**Calculated outward shift of the neighbours, maximum shift of a host atom, density of states near the Fermi level and defect formation energy for tantalum vacancies**

This table holds outward shift of the neighbours, maximum shift of a host atom, density of states near the Fermi level and defect formation energy of 13 tantalum vacancies, each computed with r2SCAN using the unnamed code.

\begin{tabular}{lrrrrrr}
\hline
crystal & crystal structure & defect & mean outward shift of neighbours (Å) & max. shift of a host atom (Å) & DOS within 0.4 eV of the Fermi level (states/eV per atom) & defect formation energy (eV) \\
\hline
TaB & rock salt & Ta vacancy, cell of 31 atoms & -0.015 & 0.01 & 0.18 & 7.09 \\
Ta4WMo5 & P4/mmm & Ta vacancy (site 2 of 2), cell of 39 atoms & -0.036 & 0.04 & 0.65 & 5.10 \\
TaAlCu & Amm2 & Ta vacancy (next to 5 Al, 7 Cu and 4 Ta), cell of 35 atoms & 0.005 & 0.07 & 0.50 & 3.13 \\
TaRe & Cmmm & Ta vacancy, cell of 31 atoms & -0.052 & 0.09 & 0.53 & 3.00 \\
TaCo3 & Cu3Au type & Ta vacancy, cell of 31 atoms & -0.110 & 0.11 & 0.62 & 1.99 \\
Ta2BP & R-3m & Ta vacancy, cell of 27 atoms & 0.026 & 0.11 & 0.35 & 3.86 \\
TaNb2N3 & P-6m2 & Ta vacancy, cell of 23 atoms & 0.082 & 0.12 & 0.23 & 4.04 \\
HfTaC2 & R-3m & Ta vacancy, cell of 27 atoms & 0.107 & 0.12 & 0.20 & 6.08 \\
TaNb4N5 & P-6m2 & Ta vacancy, cell of 39 atoms & 0.076 & 0.16 & 0.19 & 3.87 \\
TaNbN2 & Amm2 & Ta vacancy, +3\% biaxial strain in the (11-20) plane, cell of 31 atoms & 0.110 & 0.16 & 0.21 & 2.37 \\
TaSi2C3 & P3m1 & Ta vacancy (site 1 of 2), cell of 47 atoms & 0.089 & 0.22 & 0.16 & 3.77 \\
Ta4N5 & I4/m & Ta vacancy, cell of 35 atoms & 0.051 & 0.23 & 0.16 & 2.08 \\
TaWO4 & P-42\_1m & Ta vacancy, cell of 23 atoms & 0.108 & 0.40 & 0.34 & 3.33 \\
\hline
\end{tabular}

The maximum shift of a host atom is largest for the Ta vacancy in TaWO4 and smallest for the Ta vacancy in TaB, at 0.40 Å and 0.01 Å. As a rule, though not without exceptions, a crystal with a larger maximum shift of a host atom also has a larger outward shift of the neighbours. The comparison between the Ta vacancy in Ta4N5 and the Ta vacancy in HfTaC2 breaks the pattern. The maximum shift of a host atom is 0.23 Å for the Ta vacancy in Ta4N5 and 0.12 Å for the Ta vacancy in HfTaC2, but the outward shift of the neighbours of the Ta vacancy in Ta4N5, 0.051 Å, is smaller than the 0.107 Å found for the Ta vacancy in HfTaC2. The Ta vacancy in TaB and the Ta vacancy in TaCo3 give one more exception. Although the maximum shift of a host atom of the Ta vacancy in TaCo3 is larger (0.11 Å compared with 0.01 Å), the outward shift of the neighbours of the Ta vacancy in TaCo3 is smaller: -0.110 Å compared with -0.015 Å for the Ta vacancy in TaB. Defects are neutral, and their energies are for atoms exchanged with the pure elements.